Each row of the table is one of 7 crystals that contain titanium. The maximum atomic spin moment and density are given for each. The calculations used PBEsol and were run in GPAW 26.7.0.

```
crystal      structure  max. spin moment of an atom (μB)  density (g/cm³)
LiTiFePt         F-43m                              0.89             9.85
ZrTiSe4         P4/mmm                              0.42             5.81
Ti2NbVCr2N6       P3m1                              2.19             6.49
TiCrCo2Sb2         R3m                              2.29             7.93
TiTaCrN3         P-3m1                              2.01             9.44
HfTiN2           P-6m2                              0.34            10.11
CaTiCuH6         F-43m                              0.69             2.75
```

Start with the extremes. HfTiN2 has the highest density in the table, at 10.11 g/cm³. CaTiCuH6 has the lowest, at 2.75 g/cm³. In this table, knowing the density of a crystal tells you little about its maximum atomic spin moment. The two are not clearly linked.